Calculated elastic constant C13, Young's modulus and maximum zone-centre phonon frequency without LO shift for crystals that contain zinc

This table reports calculated elastic constant C13, Young's modulus and maximum zone-centre phonon frequency without LO shift for 13 crystals that contain zinc. The calculations used Stillinger-Weber in LAMMPS.

```
crystal      structure  C13 (GPa)  Young's modulus (GPa)  max. phonon at Γ, no LO shift (cm⁻¹)
Zn2CdHgTe4        P3m1       31.9                  49.67                                   268
Zn5Cd2Te7          R3m       32.6                  54.25                                   273
Zn4Cd4Te7Se       P3m1       32.9                  57.91                                   286
Zn3CdTe3Se        P3m1       36.8                  58.10                                   299
ZnCd2Te2Se       I-4m2       36.2                  58.69                                   266
Zn3HgTe3S         P3m1       45.0                  59.18                                   398
Zn5HgS6           P3m1       63.0                  62.26                                   465
Zn5TeS4          I-4m2       67.6                  72.60                                   457
Zn5Hg3SeS7        P3m1       61.1                  75.98                                   454
Zn4Hg4SeS7        P3m1       58.0                  76.69                                   448
Zn4SeS3           P3m1       63.2                  76.75                                   465
ZnCdSe2           P3m1       34.6                  77.38                                   318
Zn2TeS             R3m       58.4                  97.03                                   419
```

The Young's modulus of Zn2TeS, 97.03 GPa, is the highest Young's modulus in the set. At the other end lies Zn2CdHgTe4, with 49.67 GPa. In most cases, the maximum zone-centre phonon frequency without LO shift is higher where the Young's modulus is higher. The tendency does not hold for ZnCdSe2 relative to Zn5HgS6: with 77.38 GPa against 62.26 GPa, ZnCdSe2 has the higher Young's modulus, but its maximum zone-centre phonon frequency without LO shift of 318 cm⁻¹ is lower than that of Zn5HgS6, 465 cm⁻¹. For ZnCd2Te2Se and Zn3HgTe3S, the Young's modulus is almost the same (58.69 GPa versus 59.18 GPa), whereas the maximum zone-centre phonon frequency without LO shift differs distinctly (266 cm⁻¹ versus 398 cm⁻¹).

Whether each of these crystals can actually be made is not shown by such calculations. Some are known only on paper.